## Tabulated distance to the site's neighbours and change in volume per atom of tantalum-doped crystals

This table collects the distance to the site's neighbours and change in volume per atom of 12 tantalum-doped crystals. Each value was calculated in the unnamed code with PBEsol.

```json
[
  {"crystal": "Zr5Ge3", "crystal structure": "P6_3/mcm", "defect": "Ta-doped, cell of 32 atoms", "mean distance to neighbours (Å)": 3.1938, "change in volume (%)": -0.85},
  {"crystal": "Sc", "crystal structure": "fcc", "defect": "Ta-doped, cell of 27 atoms", "mean distance to neighbours (Å)": 3.1042, "change in volume (%)": -1.58},
  {"crystal": "ZrPd7As2", "crystal structure": "I4/mmm", "defect": "Ta-doped, cell of 50 atoms", "mean distance to neighbours (Å)": 2.7718, "change in volume (%)": -0.26},
  {"crystal": "AuSn", "crystal structure": "NiAs type", "defect": "Ta-doped, cell of 32 atoms", "mean distance to neighbours (Å)": 2.7302, "change in volume (%)": -0.73},
  {"crystal": "InSb", "crystal structure": "zinc blende", "defect": "Ta-doped, cell of 32 atoms", "mean distance to neighbours (Å)": 2.7033, "change in volume (%)": -0.53},
  {"crystal": "Ir", "crystal structure": "fcc", "defect": "Ta-doped, cell of 27 atoms", "mean distance to neighbours (Å)": 2.6972, "change in volume (%)": 0.69},
  {"crystal": "ZnS", "crystal structure": "zinc blende", "defect": "Ta-doped, cell of 54 atoms", "mean distance to neighbours (Å)": 2.3871, "change in volume (%)": 0.92},
  {"crystal": "WB2", "crystal structure": "P6_3/mmc", "defect": "Ta-doped, cell of 48 atoms", "mean distance to neighbours (Å)": 2.3497, "change in volume (%)": 0.32},
  {"crystal": "WB4", "crystal structure": "Immm", "defect": "Ta-doped, +1.5% biaxial strain in the (001) plane, cell of 30 atoms", "mean distance to neighbours (Å)": 2.3093, "change in volume (%)": 0.40},
  {"crystal": "InGaZnO4", "crystal structure": "R3m", "defect": "Ta-doped, cell of 28 atoms", "mean distance to neighbours (Å)": 2.0258, "change in volume (%)": 1.56},
  {"crystal": "LaVO4", "crystal structure": "P2_1/c", "defect": "Ta-doped, cell of 24 atoms", "mean distance to neighbours (Å)": 1.8616, "change in volume (%)": 1.86},
  {"crystal": "Ge2SnO6", "crystal structure": "C2", "defect": "Ta-doped, cell of 36 atoms", "mean distance to neighbours (Å)": 1.8489, "change in volume (%)": 2.70}
]
```

In general, a larger change in volume per atom goes with a smaller distance to the site's neighbours, although the trend is not strict. Ta-doped Ir and Ta-doped WB2 run against this tendency. Ta-doped Ir has the larger change in volume per atom of the two (0.69 % and 0.32 %), while its distance to the site's neighbours is larger (2.6972 Å and 2.3497 Å). The 3 crystals that contain oxygen have a mean change in volume per atom of 2.04 %, while the others average -0.18 %.